Computed mean nearest-neighbour distance, band gap and surface energy for films with (010) faces that contain gallium

Calculations with r2SCAN in VASP gave the mean nearest-neighbour distance, band gap and surface energy of 14 films with (010) faces that contain gallium, which are collected in the table below.

| crystal | crystal structure | film | mean nearest-neighbour distance (Å) | band gap (eV) | surface energy (J/m²) |
|---|---|---|---|---|---|
| GaIn2Sb2As(010) | Imm2 | 5.7 Å | 2.8098 | 0.00 | 0.30 |
| Ga2In2SbAs3(010) | Cm | 8.4 Å | 2.5284 | 1.22 | 0.46 |
| AlGaInP3(010) | Cm | 7.9 Å | 2.3665 | 1.70 | 0.86 |
| Ga3InAs2P2(010) | Cm | 4.0 Å | 2.3490 | 2.01 | 0.59 |
| AlGaIn4N6(010) | Cm | 10.2 Å | 1.9811 | 1.00 | 1.67 |
| Al2GaSb3(010) | Imm2 | 6.5 Å | 2.6655 | 0.28 | 0.70 |
| Ga2InSb3(010) | Imm2 | 6.7 Å | 2.6852 | 0.17 | 0.54 |
| ZrGa2(010) | Cmmm | 12.8 Å | 2.7864 | 0.00 | 1.26 |
| YAl2GaN4(010) | C2/m | 6.1 Å | 1.9011 | 1.43 | 1.88 |
| Ga4Sb3As(010) | Cm | 6.4 Å | 2.5504 | 0.28 | 0.59 |
| Al2GaInTe3Se(010) | Immm | 8.8 Å | 2.8411 | 0.00 | 0.28 |
| GaAlAs2(010) | Cm | 8.0 Å | 2.4212 | 1.92 | 0.70 |
| Ga3AlN4(010) | Cm | 7.9 Å | 1.8734 | 2.32 | 2.11 |
| AlGa2InP4(010) | Cm | 7.8 Å | 2.3477 | 2.04 | 0.75 |

No crystal in the table exceeded Ga3AlN4(010) in surface energy (2.11 J/m²), and none fell below Al2GaInTe3Se(010) (0.28 J/m²). Crystals with a larger mean nearest-neighbour distance tended to have a lower surface energy.

One exception was ZrGa2(010), whose mean nearest-neighbour distance of 2.7864 Å was larger than the 2.3490 Å of Ga3InAs2P2(010), while its surface energy, 1.26 J/m², was higher than that of Ga3InAs2P2(010), 0.59 J/m². Although their mean nearest-neighbour distance was almost identical, 2.8098 Å for GaIn2Sb2As(010) and 2.7864 Å for ZrGa2(010), the two differed clearly in surface energy, with 0.30 J/m² against 1.26 J/m². Splitting the table gave a mean surface energy of 1.89 J/m² for the 3 crystals that contain nitrogen and of 0.64 J/m² for the others.